Listed are 10 crystals with the Heusler structure together with their Poisson's ratio and Debye temperature. The numbers come from calculations with PBEsol, run in VASP 6.6.1.

| crystal | Poisson's ratio | elastic Debye temperature (K) |
|---|---|---|
| HfRu2Sn | 0.27 | 397 |
| VAlCo2 | 0.28 | 577 |
| Ga2CoRu | 0.30 | 448 |
| ScTaFe2 | 0.30 | 413 |
| Mg2AuAs | 0.30 | 275 |
| LuZrRu2 | 0.31 | 338 |
| Mg2AgSb | 0.33 | 240 |
| TiTaFe2 | 0.34 | 385 |
| ScAlPd2 | 0.37 | 318 |
| LiPdSn2 | 0.42 | 171 |

The Debye temperature mostly runs against the Poisson's ratio. Crystals whose Poisson's ratio is higher generally show a lower Debye temperature. There are exceptions, TiTaFe2 among them. Its Poisson's ratio (0.34) is higher than that of Mg2AuAs (0.30), while its Debye temperature (385 K) is higher than that of Mg2AuAs (275 K). Averaged over the 3 crystals that contain ruthenium, the Poisson's ratio is 0.29, compared with 0.33 for the rest.